A survey of outward shift of the neighbours, defect formation energy and maximum shift of a host atom in point defects in crystals that contain platinum

Using MACE with MACE-MPA-0, the outward shift of the neighbours, defect formation energy and maximum shift of a host atom were calculated for 8 point defects in crystals that contain platinum, and the results are gathered in the table.

\begin{tabular}{lrrrrr}
\hline
crystal & crystal structure & defect & mean outward shift of neighbours (Å) & defect formation energy (eV) & max. shift of a host atom (Å) \\
\hline
ScInPt & P-62m & In vacancy, cell of 26 atoms & -0.2 & 1.813 & 0.53 \\
NiPt3Si4 & I4mm & Pt vacancy (6-fold site), cell of 31 atoms & -0.1 & 2.003 & 0.21 \\
Pt & fcc & Pt vacancy, cell of 26 atoms & -0.1 & 0.849 & 0.06 \\
AuPt & P4/mmm & Pt vacancy, cell of 31 atoms & 0.0 & 0.618 & 0.08 \\
Ti2Ga2PtRh & P-6m2 & Ga-on-Ti antisite, cell of 36 atoms & 0.0 & 1.310 & 0.17 \\
NiPtSi2 & P4mm & Si vacancy (next to 4 Ni, 2 Pt and 4 Si), cell of 31 atoms & 0.0 & 1.189 & 0.10 \\
Al10Co3PtRh & Pm & Pt-on-Co antisite (next to 8 Al, 1 Co and 1 Rh), cell of 30 atoms & 0.1 & -0.652 & 0.10 \\
NiPtTe2 & P-3m1 & Te-on-Pt antisite, cell of 36 atoms & 0.1 & 2.249 & 0.18 \\
\hline
\end{tabular}

At one end of the range sits the In vacancy in ScInPt, with a maximum shift of a host atom of 0.53 Å. At the other end is the Pt vacancy in Pt, with 0.06 Å. Looking down the table, the crystals with a larger maximum shift of a host atom mostly show a higher defect formation energy as well.

Not every crystal follows this pattern. Compare the In vacancy in ScInPt and the Te-on-Pt antisite in NiPtTe2, whose maximum shift of a host atom values are 0.53 Å and 0.18 Å, respectively. Although the maximum shift of a host atom of the In vacancy in ScInPt is larger, its defect formation energy (1.813 eV) is lower than that of the Te-on-Pt antisite in NiPtTe2 (2.249 eV). Likewise, the maximum shift of a host atom of the Pt-on-Co antisite in Al10Co3PtRh (0.10 Å) is larger than that of the Pt vacancy in Pt (0.06 Å), even though the defect formation energy of the Pt-on-Co antisite in Al10Co3PtRh is lower: -0.652 eV against 0.849 eV. Here the defects carry no charge, and their energies assume that atoms are exchanged with the pure elements.